### Crystals of space group P-4m2 that contain tungsten: calculated volume per atom, density and lattice parameter c

Below are the volume per atom, density and lattice parameter c for 8 crystals of space group P-4m2 that contain tungsten. All values come from EAM calculations that I ran in LAMMPS.

\begin{tabular}{lrrr}
\hline
crystal & volume per atom (Å³) & density (g/cm³) & c (Å) \\
\hline
Co3Pd3PtW & 13.7 & 13.26 & 7.6828 \\
FeCo3Cu3W & 12.0 & 10.50 & 7.5130 \\
Co3Ni3PtW & 11.8 & 12.86 & 7.0999 \\
Ta5Pt2W & 17.8 & 17.26 & 5.2575 \\
TaW7 & 16.8 & 18.12 & 5.0992 \\
TaPt2W5 & 16.8 & 18.46 & 5.0945 \\
TiW7 & 16.8 & 16.46 & 5.0919 \\
W7Mo & 16.6 & 17.28 & 5.0813 \\
\hline
\end{tabular}

Lattice parameter c and density broadly move in opposite directions. Most crystals with a larger lattice parameter c have a lower density. I find that TaW7 and TiW7 break the tendency. TaW7 has the larger lattice parameter c (5.0992 Å to 5.0919 Å), while its density, 18.12 g/cm³, is higher than that of TiW7, 16.46 g/cm³. The lattice parameter c ranges from 5.0813 Å for W7Mo to 7.6828 Å for Co3Pd3PtW. I split the table into the 3 crystals that contain cobalt and the remainder. The mean lattice parameter c is 7.4319 Å in the first group and 5.1249 Å in the second.